# Calculated maximum shift of a host atom and outward shift of the neighbours for tantalum vacancies in crystals that contain oxygen

This memo covers 15 tantalum vacancies in crystals that contain oxygen. For each one the table gives maximum shift of a host atom and outward shift of the neighbours, as calculated with MACE-MPA-0 in MACE.

| crystal | crystal structure | defect | max. shift of a host atom (Å) | mean outward shift of neighbours (Å) |
|---|---|---|---|---|
| LiTaO3 | R-3 | Ta vacancy, cell of 39 atoms | 0.93 | 0.50 |
| KLiTa2O6 | Pmm2 | Ta vacancy, cell of 29 atoms | 1.68 | 0.39 |
| YTaO4 | P2/c | Ta vacancy, cell of 23 atoms | 0.48 | 0.25 |
| Ba2TaAlO6 | P4/mmm | Ta vacancy, cell of 39 atoms | 0.54 | 0.25 |
| CaZrTa2O8 | C2 | Ta vacancy (site 2 of 2), cell of 23 atoms | 0.62 | 0.24 |
| TaCrO4 | Cmmm | Ta vacancy, cell of 23 atoms | 0.24 | 0.24 |
| TaFeO4 | P2_1/c | Ta vacancy, cell of 35 atoms | 0.26 | 0.20 |
| KTaO3 | cubic perovskite | Ta vacancy, cell of 34 atoms | 0.18 | 0.15 |
| TaAlO4 | P2/c | Ta vacancy, cell of 23 atoms | 0.35 | 0.13 |
| Sr2CaTa3O9 | P4/mmm | Ta vacancy (site 1 of 2), cell of 29 atoms | 0.37 | 0.11 |
| LiTaGeO5 | C2/c | Ta vacancy, cell of 31 atoms | 0.47 | 0.10 |
| Li2TaSbO6 | R-3 | Ta vacancy, cell of 39 atoms | 0.66 | 0.07 |
| Ta3VO10 | Amm2 | Ta vacancy (site 3 of 3), cell of 27 atoms | 0.40 | -0.04 |
| TaNbO5 | Cm | Ta vacancy, cell of 27 atoms | 1.32 | -0.10 |
| SrTa2O6 | P4/mmm | Ta vacancy, cell of 35 atoms | 1.54 | -0.27 |

There is no obvious pattern connecting maximum shift of a host atom with outward shift of the neighbours in the table.